### Isotopically pure lattice thermal conductivity at 300 K and shear modulus for a set of crystals that contain copper

The table below lists the isotopically pure lattice thermal conductivity at 300 K and shear modulus of 9 crystals that contain copper, all calculated with PET-MAD-S 1.6 in UPET.

| crystal | structure | lattice thermal conductivity at 300 K, single isotopes (W/(m K)) | shear modulus (GPa) |
|---|---|---|---|
| CuScO2 | P6_3/mmc | 25.27 | 52.3 |
| CuScO2 | R-3m | 27.37 | 51.5 |
| CuGeAsS | R3m | 10.11 | 34.5 |
| CuGeAsSe | R3m | 11.78 | 30.8 |
| Cu2ZnSnS4 | I-42m | 7.72 | 29.0 |
| CuGeAsTe | R3m | 12.79 | 24.3 |
| Cu2AgAsSe4 | I-42m | 1.33 | 17.8 |
| Cu2AgSbSe4 | I-42m | 1.25 | 15.5 |
| Cu2O | Pn-3m | 4.47 | 9.4 |

The isotopically pure lattice thermal conductivity at 300 K is highest for CuScO2 (R-3m), at 27.37 W/(m K), and lowest for Cu2AgSbSe4, at 1.25 W/(m K). On the whole, a higher shear modulus goes along with a higher isotopically pure lattice thermal conductivity at 300 K in this set. The trend breaks for CuGeAsS relative to CuGeAsTe, where a higher shear modulus (34.5 GPa rather than 24.3 GPa) comes with an isotopically pure lattice thermal conductivity at 300 K that is lower, namely 10.11 W/(m K) rather than 12.79 W/(m K). Going down the group in the series CuGeAsS 10.11 W/(m K), CuGeAsSe 11.78 W/(m K), CuGeAsTe 12.79 W/(m K), the isotopically pure lattice thermal conductivity at 300 K rises at every step.